### Calculated density and volume per atom for crystals of space group R3m

For 10 crystals of space group R3m we calculated the density and volume per atom with PBEsol in ABINIT, and the table collects the results. The mean atomic mass is just the formula's atomic masses averaged, so it is not an output of the calculations.

```
crystal      density (g/cm³)  volume per atom (Å³)  mean atomic mass (u)
GaInSb2                  5.6                 31.58                107.02
MgTe                     3.8                 33.44                 75.95
Ga2AsP                   4.8                 21.38                 61.34
GeBi2Te2Se2              7.7                 27.73                129.10
GaInAs2                  5.5                 25.44                 83.60
MgAlGa3CdO8              5.5                 10.72                 35.78
GaInP2                   4.5                 22.75                 61.62
GaAlN2                   4.7                 10.93                 31.18
YAlO3                    4.7                 11.69                 32.78
AlBN2                    3.3                  8.19                 16.45
```

If you sort by volume per atom, the mean atomic mass tends to climb along with it. It is a tendency, not a strict rule. One pair that breaks the pattern is MgTe and GeBi2Te2Se2. The volume per atom of MgTe is 33.44 Å³ and that of GeBi2Te2Se2 is 27.73 Å³, yet the mean atomic mass of MgTe, 75.95 u, is lower than the 129.10 u of GeBi2Te2Se2. Of all the crystals here, MgTe has the largest volume per atom, at 33.44 Å³, and AlBN2 has the smallest, at 8.19 Å³.